How films with (0001) faces that contain copper compare in work function and density of states near the Fermi level

Using PBE as implemented in GPAW 26.7.0, we computed the work function and density of states near the Fermi level of 6 films with (0001) faces that contain copper, and the table shows them side by side. Before these calculations, the crystal structures were relaxed with PBEsol.

| crystal | crystal structure | film | work function (eV) | DOS within 0.2 eV of the Fermi level (states/eV per atom) |
|---|---|---|---|---|
| HfCu2P2(0001) | P-3m1 | 12.1 Å | 4.4 | 0.166 |
| Cu(0001) | hcp | 16.6 Å | 4.8 | 0.332 |
| CoCu(0001) | – | 8 Å, Cu at the surface | 4.9 | 0.519 |
| CuPd(0001) | – | 8 Å, Pd at the surface | 5.3 | 0.407 |
| CuRh(0001) | – | 8 Å, Rh at the surface | 5.5 | 0.987 |
| CuRu(0001) | – | 8 Å, Ru at the surface | 5.6 | 1.400 |

Across the table, densities of states near the Fermi level run from 0.166 states/eV per atom for HfCu2P2(0001) to 1.400 states/eV per atom for CuRu(0001). Where the work function is larger, the density of states near the Fermi level is usually higher too. CuPd(0001) and CoCu(0001) do not fit the pattern. The work function of CuPd(0001), 5.3 eV, is larger than that of CoCu(0001), 4.9 eV, but its density of states near the Fermi level is lower: 0.407 states/eV per atom versus 0.519 states/eV per atom.